Calculated substitution energy, change in volume per atom, density of states near the Fermi level and distance to the site's neighbours of point defects in crystals that contain selenium

For 6 point defects in crystals that contain selenium, the substitution energy, change in volume per atom, density of states near the Fermi level and distance to the site's neighbours were calculated with PBE+D3(BJ) in GPAW, and the results are collected in the following table.

| crystal | crystal structure | defect | substitution energy (eV) | change in volume (%) | DOS within 0.4 eV of the Fermi level (states/eV per atom) | mean distance to neighbours (Å) |
|---|---|---|---|---|---|---|
| TaSnSe4 | P-3m1 | As-doped, cell of 24 atoms | 1.27 | −0.53 | 0.39 | 2.67 |
| TiSnSe4 | P2/m | P-doped, cell of 24 atoms | 1.27 | −0.39 | 0.33 | 2.52 |
| HfTiSe2S2 | Pm | Bi-doped, cell of 24 atoms | 2.08 | 1.22 | 0.41 | 3.02 |
| TaWSeS3 | P3m1 | Nb-doped, cell of 24 atoms | −0.09 | −0.16 | 0.35 | 2.51 |
| TaMoSe2S2 | P3m1 | Bi-doped, cell of 24 atoms | 1.82 | 1.06 | 0.49 | 2.90 |
| Pt3Te2Se4 | P3m1 | I-doped, cell of 36 atoms | 0.59 | 1.99 | 0.34 | 2.73 |

- The density of states near the Fermi level ranges from 0.33 states/eV per atom for P-doped TiSnSe4 to 0.49 states/eV per atom for Bi-doped TaMoSe2S2.
- The density of states near the Fermi level and the distance to the site's neighbours are broadly related in the same sense, a higher density of states near the Fermi level usually going with a larger distance to the site's neighbours.
- An exception is provided by As-doped TaSnSe4 and I-doped Pt3Te2Se4. The density of states near the Fermi level is higher for As-doped TaSnSe4, at 0.39 states/eV per atom compared with 0.34 states/eV per atom, yet the distance to the site's neighbours of As-doped TaSnSe4 is smaller, at 2.67 Å compared with 2.73 Å.
- Of the crystals listed, 3 contain sulfur. Their mean density of states near the Fermi level is 0.42 states/eV per atom, against 0.35 states/eV per atom for the others.

In each case the defect is neutral, and the energy is calculated for atoms exchanged with the pure elements.